Every value in the table below is a calculated one: VASP was used with rev-vdW-DF2 to obtain the electron affinity, ionisation energy and band gap of 8 films with (010) faces. The structures themselves come from an earlier relaxation with PBEsol, not from the method used for the properties.

| crystal | crystal structure | film | electron affinity (eV) | ionisation energy (eV) | band gap (eV) |
|---|---|---|---|---|---|
| HfTiO4(010) | P2_12_12 | 7.6 Å | 4.164 | 6.7 | 2.564 |
| Al4AsP3(010) | Cm | 3.9 Å | 3.919 | 6.1 | 2.139 |
| Si2GeN4(010) | P2_1/m | 5.9 Å | 4.771 | 6.4 | 1.628 |
| Ba2LaSbO6(010) | C2/m | 6.1 Å | 3.139 | 4.7 | 1.587 |
| ScInN2(010) | Pmmn | 6.9 Å | 3.135 | 4.4 | 1.257 |
| CdAs(010) | Pbca | 7.8 Å | 4.123 | 4.7 | 0.623 |
| Y2ScGaN4(010) | Cm | 8.1 Å | 3.103 | 3.7 | 0.591 |
| Ge4Sn2Te3Se3(010) | Cm | 6.3 Å | 4.380 | 4.9 | 0.511 |

Of all the crystals in the table, Si2GeN4(010) has the largest electron affinity, at 4.771 eV, and Y2ScGaN4(010) the smallest electron affinity, at 3.103 eV. If you sort the table by ionisation energy, you will find that a higher ionisation energy generally means a larger electron affinity. Look at HfTiO4(010) and Si2GeN4(010) to see that the rule is not strict: HfTiO4(010) has a higher ionisation energy (6.7 eV against 6.4 eV), but a smaller electron affinity (4.164 eV against 4.771 eV).